## Computed effective hole mass, minimum direct gap and formation energy for crystals with the cubic perovskite structure

Below are effective hole mass, minimum direct gap and formation energy of 8 crystals with the cubic perovskite structure, calculated with PBE using Quantum ESPRESSO 7.5. The mean atomic mass needs no calculation, just the formula.

```
crystal  hole mass (mₑ)  mean atomic mass (u)  minimum direct gap (eV)  formation energy (eV/atom)
CsPbI3            0.154                   144                      1.5                       -1.14
CsPbBr3           0.180                   116                      1.8                       -1.40
CsPbCl3           0.224                    89                      2.2                       -1.58
LaLuO3            0.682                    72                      2.4                       -3.20
KPbCl3            0.210                    71                      2.2                       -1.46
PbTiO3            0.449                    61                      1.7                       -2.27
MgTlH3            0.416                    46                      3.1                        0.07
YAlO3             0.752                    33                      3.5                       -3.17
```

At 0.752 mₑ, the effective hole mass of YAlO3 is the largest here. The effective hole mass of CsPbI3, 0.154 mₑ, is the smallest. A higher mean atomic mass usually goes with a smaller effective hole mass. LaLuO3 and MgTlH3 go against this: LaLuO3 has the higher mean atomic mass (72 u vs 46 u), yet its effective hole mass is larger (0.682 mₑ vs 0.416 mₑ).